Values of band gap and effective hole mass for 7 crystals that contain silicon follow. They were calculated with LDA in CP2K 2026.2. The crystal structures had been relaxed with PBE before these calculations. The mean atomic mass is not calculated but follows from the formula.

\begin{tabular}{lrrrr}
\hline
crystal & structure & band gap (eV) & hole mass (mₑ) & mean atomic mass (u) \\
\hline
ZrSiC2 & Cm & 0.30 & 1.7 & 35.8 \\
SnSiO4 & Immm & 1.67 & 1.6 & 35.1 \\
Ti2Si3C5 & R3m & 0.97 & 0.8 & 24.0 \\
Si7SnC8 & Cm & 1.69 & 0.7 & 25.7 \\
Si11Ge & Pmm2 & 0.56 & 0.2 & 31.8 \\
Si2Ge & Cm & 0.42 & 0.2 & 42.9 \\
Si7Ge3 & Cm & 0.51 & 0.2 & 41.4 \\
\hline
\end{tabular}

A higher mean atomic mass tends to go with a smaller band gap, with some exceptions. SnSiO4 is an exception: its mean atomic mass is higher than that of Ti2Si3C5 (35.1 u against 24.0 u), yet its band gap is larger (1.67 eV against 0.97 eV). ZrSiC2 and SnSiO4 have nearly the same mean atomic mass (35.8 u and 35.1 u) but a clearly different band gap (0.30 eV and 1.67 eV).

The band gaps here, from LDA, are likely smaller than measured values.